## Results for films with (001) faces: mean nearest-neighbour distance and maximum atomic spin moment

This table gives the mean nearest-neighbour distance and maximum atomic spin moment of 9 films with (001) faces as calculated with PBEsol in VASP 6.6.1.

| crystal | crystal structure | film | mean nearest-neighbour distance (Å) | max. spin moment of an atom (μB) |
|---|---|---|---|---|
| CoCu3(001) | – | 14 Å, Co at the surface | 2.5024 | 1.82 |
| MnO(001) | – | 11 Å, Mn at the surface | 2.1698 | 4.29 |
| NiCu(001) | C2/m | 4.2 Å | 2.4129 | 0.37 |
| Fe4B3(001) | C2/c | 7.4 Å | 1.9195 | 2.19 |
| GdB12(001) | Fm-3m | 7.5 Å | 1.7505 | 6.72 |
| HoN(001) | rock salt | 4.8 Å | 2.2447 | 3.81 |
| Al2CoPt(001) | P2_1 | 4.7 Å | 2.4019 | 0.83 |
| Li2TiFeO4(001) | – | 8 Å, Fe at the surface | 1.9935 | 3.34 |
| Fe(001) | fcc | 3.4 Å | 2.4061 | 2.59 |

In most pairs of crystals, the one with the larger maximum atomic spin moment has the smaller mean nearest-neighbour distance. HoN(001) and Fe4B3(001) go against this tendency: HoN(001) has the larger maximum atomic spin moment (3.81 μB against 2.19 μB), yet its mean nearest-neighbour distance is larger, 2.2447 Å against 1.9195 Å. Of all crystals in the table, GdB12(001) has the largest maximum atomic spin moment, at 6.72 μB, and NiCu(001) the smallest, at 0.37 μB.